Computed refractive index at 193 nm, extinction coefficient at 193 nm and onset of strong absorption across crystals that contain oxygen

We report the refractive index at 193 nm, extinction coefficient at 193 nm and onset of strong absorption of 8 crystals that contain oxygen. The values were obtained from r2SCAN (shifted to the HSEsol gap) calculations in VASP. The column for mean atomic mass is derived from the formula, not from the calculations.

```json
[
  {"crystal": "HfGeO3 (cubic perovskite)", "refractive index at 193 nm": 1.710, "extinction coefficient at 193 nm": 1.8, "onset of absorption above 10 per μm (eV)": 3.3, "mean atomic mass (u)": 59.82},
  {"crystal": "In2O3 (R-3c)", "refractive index at 193 nm": 2.193, "extinction coefficient at 193 nm": 0.5, "onset of absorption above 10 per μm (eV)": 3.8, "mean atomic mass (u)": 55.53},
  {"crystal": "GeSnO3 (cubic perovskite)", "refractive index at 193 nm": 1.327, "extinction coefficient at 193 nm": 2.4, "onset of absorption above 10 per μm (eV)": 3.9, "mean atomic mass (u)": 47.87},
  {"crystal": "Mn3WO6 (R-3)", "refractive index at 193 nm": 2.331, "extinction coefficient at 193 nm": 1.0, "onset of absorption above 10 per μm (eV)": 2.6, "mean atomic mass (u)": 44.46},
  {"crystal": "ZrGeO3 (cubic perovskite)", "refractive index at 193 nm": 1.740, "extinction coefficient at 193 nm": 2.0, "onset of absorption above 10 per μm (eV)": 3.3, "mean atomic mass (u)": 42.37},
  {"crystal": "Mn3TeO6 (R-3)", "refractive index at 193 nm": 2.228, "extinction coefficient at 193 nm": 0.3, "onset of absorption above 10 per μm (eV)": 4.2, "mean atomic mass (u)": 38.84},
  {"crystal": "Mn3MoO6 (R-3)", "refractive index at 193 nm": 1.915, "extinction coefficient at 193 nm": 0.8, "onset of absorption above 10 per μm (eV)": 1.4, "mean atomic mass (u)": 35.68},
  {"crystal": "TiGeO3 (cubic perovskite)", "refractive index at 193 nm": 2.256, "extinction coefficient at 193 nm": 2.5, "onset of absorption above 10 per μm (eV)": 3.8, "mean atomic mass (u)": 33.70}
]
```

In this table, the onset of strong absorption and the refractive index at 193 nm show no clear relation. The onset of strong absorption is highest for Mn3TeO6 and lowest for Mn3MoO6. A mean onset of strong absorption of 2.7 eV is found for the 3 crystals that contain manganese, while the other crystals average 3.6 eV.